# Results for crystals that contain titanium: degree of spin polarisation near the Fermi level, density of states near the Fermi level, maximum atomic spin moment and mean nearest-neighbour distance

For 7 crystals that contain titanium, the degree of spin polarisation near the Fermi level, density of states near the Fermi level, maximum atomic spin moment and mean nearest-neighbour distance were calculated with rev-vdW-DF2 using VASP 6.6.1. The results are tabulated below.

| crystal | degree of spin polarisation (%) | DOS within 0.2 eV of the Fermi level (states/eV per atom) | max. spin moment of an atom (μB) | mean nearest-neighbour distance (Å) |
|---|---|---|---|---|
| ZrTiCl6 (P-31m) | 79 | 0.5 | 0.498 | 2.45 |
| TiVSnSe6 (P3m1) | 46 | 0.4 | 1.247 | 2.60 |
| TiCrS4 (P2/m) | 69 | 0.4 | 2.202 | 2.36 |
| TiZn2 (cubic Laves) | 22 | 0.8 | 0.801 | 2.65 |
| TiPtMoSe6 (R3) | 44 | 0.5 | 1.369 | 2.55 |
| Ti2Si3Sn2C3 (P3m1) | 14 | 0.6 | 0.378 | 2.11 |
| TiSnPbC (P3m1) | 7 | 0.8 | 0.905 | 2.40 |

Of the crystals in the table, TiZn2 had the largest mean nearest-neighbour distance (2.65 Å) and Ti2Si3Sn2C3 the smallest mean nearest-neighbour distance (2.11 Å). Across these crystals, the maximum atomic spin moment showed no clear dependence on the mean nearest-neighbour distance.